# Crystals that contain copper compared by Fermi velocity and degree of spin polarisation near the Fermi level

The Fermi velocity and degree of spin polarisation near the Fermi level shown here were calculated for 7 crystals that contain copper with VASP at the r2SCAN level. All structures were taken from an earlier relaxation with PBE. The mean atomic mass needs no calculation, since it follows from each formula.

<table>
<tr><th>crystal</th><th>structure</th><th>mean Fermi velocity (×10⁵ m/s)</th><th>mean atomic mass (u)</th><th>degree of spin polarisation (%)</th></tr>
<tr><td>CuSnO2</td><td>I4mm</td><td>2.4</td><td>53.56</td><td>69.14</td></tr>
<tr><td>CoNiCu</td><td>Imm2</td><td>2.8</td><td>60.39</td><td>70.79</td></tr>
<tr><td>CoNiCu</td><td>P3m1</td><td>3.5</td><td>60.39</td><td>67.67</td></tr>
<tr><td>CoCuPd</td><td>P3m1</td><td>3.8</td><td>76.30</td><td>59.10</td></tr>
<tr><td>CoCu2Pt</td><td>Cmmm</td><td>4.0</td><td>95.28</td><td>55.45</td></tr>
<tr><td>Co2Cu</td><td>I4/mmm</td><td>4.2</td><td>60.47</td><td>62.52</td></tr>
<tr><td>MnAl2Cu</td><td>P4/mmm</td><td>5.4</td><td>43.11</td><td>16.57</td></tr>
</table>

Crystals with higher Fermi velocities mostly have lower degrees of spin polarisation near the Fermi level. The trend does not always hold. CoNiCu (Imm2) has a higher Fermi velocity than CuSnO2 (2.8 ×10⁵ m/s against 2.4 ×10⁵ m/s), yet its degree of spin polarisation near the Fermi level is higher: 70.79 % compared with 69.14 %.